Results for films with (11-20) faces: mean nearest-neighbour distance, surface energy and band gap

Listed below are the mean nearest-neighbour distance, surface energy and band gap of 7 films with (11-20) faces. The numbers come from calculations with PBE as the method and VASP as the code.

| crystal | crystal structure | film | mean nearest-neighbour distance (Å) | surface energy (J/m²) | band gap (eV) |
|---|---|---|---|---|---|
| BaSi2(11-20) | CdI2 type | 10.2 Å | 2.74 | 0.45 | 0.0 |
| Ga2In3As3P2(11-20) | R3m | 6.3 Å | 2.49 | 0.52 | 0.6 |
| PtTe2(11-20) | CdI2 type | 10.1 Å | 2.63 | 0.65 | 0.0 |
| Li2NbSbO6(11-20) | R-3 | 5.2 Å | 1.92 | 0.80 | 2.4 |
| AlCuNCl(11-20) | P3m1 | 4.9 Å | 1.95 | 0.91 | 1.0 |
| TaSiC2(11-20) | P6_3mc | 4.8 Å | 1.88 | 1.80 | 0.0 |
| TaNbC(11-20) | P3m1 | 4.7 Å | 2.11 | 3.15 | 0.0 |

No crystal here exceeds TaNbC(11-20) in surface energy, which reaches 3.15 J/m², and none falls below BaSi2(11-20), which comes to 0.45 J/m². In most pairs of crystals, the one with the larger mean nearest-neighbour distance has the lower surface energy. TaNbC(11-20) and Li2NbSbO6(11-20) go against this tendency: TaNbC(11-20) has the larger mean nearest-neighbour distance (2.11 Å against 1.92 Å), yet its surface energy is higher, 3.15 J/m² against 0.80 J/m².